Table of density, mean nearest-neighbour distance and formation energy for crystals of three elements

The table lists the density, mean nearest-neighbour distance and formation energy of 12 crystals of three elements, calculated with rev-vdW-DF2 in VASP. The mean atomic mass is not a result of the calculations but follows from the formula.

<table>
<tr><th>crystal</th><th>structure</th><th>density (g/cm³)</th><th>mean atomic mass (u)</th><th>mean nearest-neighbour distance (Å)</th><th>formation energy (eV/atom)</th></tr>
<tr><td>VGaSn2</td><td>R3m</td><td>7.065</td><td>90</td><td>2.8242</td><td>0.2399</td></tr>
<tr><td>InB2P3</td><td>Fmm2</td><td>3.389</td><td>38</td><td>1.9620</td><td>0.1992</td></tr>
<tr><td>Ge4Se3S</td><td>R3m</td><td>5.132</td><td>70</td><td>2.5876</td><td>−0.2806</td></tr>
<tr><td>HfPdTe4</td><td>P2/m</td><td>7.928</td><td>133</td><td>2.7864</td><td>−0.4693</td></tr>
<tr><td>Sn8Se7S</td><td>Pm</td><td>5.921</td><td>96</td><td>2.7583</td><td>−0.4899</td></tr>
<tr><td>Sn8SeS7</td><td>Fmm2</td><td>5.297</td><td>78</td><td>2.6189</td><td>−0.5724</td></tr>
<tr><td>Ta3VC4</td><td>Pm-3m</td><td>12.456</td><td>80</td><td>2.2033</td><td>−0.6165</td></tr>
<tr><td>ZnGe2O3</td><td>P4/nmm</td><td>4.829</td><td>43</td><td>2.0655</td><td>−1.1736</td></tr>
<tr><td>Cd2SO4</td><td>P2/c</td><td>4.589</td><td>46</td><td>1.7298</td><td>−1.2740</td></tr>
<tr><td>FeSbO3</td><td>P4mm</td><td>5.869</td><td>45</td><td>1.9666</td><td>−1.3365</td></tr>
<tr><td>Ge3SnO6</td><td>R3</td><td>4.899</td><td>43</td><td>1.9581</td><td>−1.5589</td></tr>
<tr><td>MgGeO2</td><td>Pm</td><td>3.674</td><td>32</td><td>1.9137</td><td>−1.9217</td></tr>
</table>

Where the mean nearest-neighbour distance is larger, the formation energy is mostly higher too. An exception is Sn8SeS7: its mean nearest-neighbour distance is larger than that of InB2P3 (2.6189 Å against 1.9620 Å), yet its formation energy is lower (−0.5724 eV/atom against 0.1992 eV/atom). The mean formation energy is −1.4529 eV/atom for the 5 crystals that contain oxygen and −0.2842 eV/atom for all others.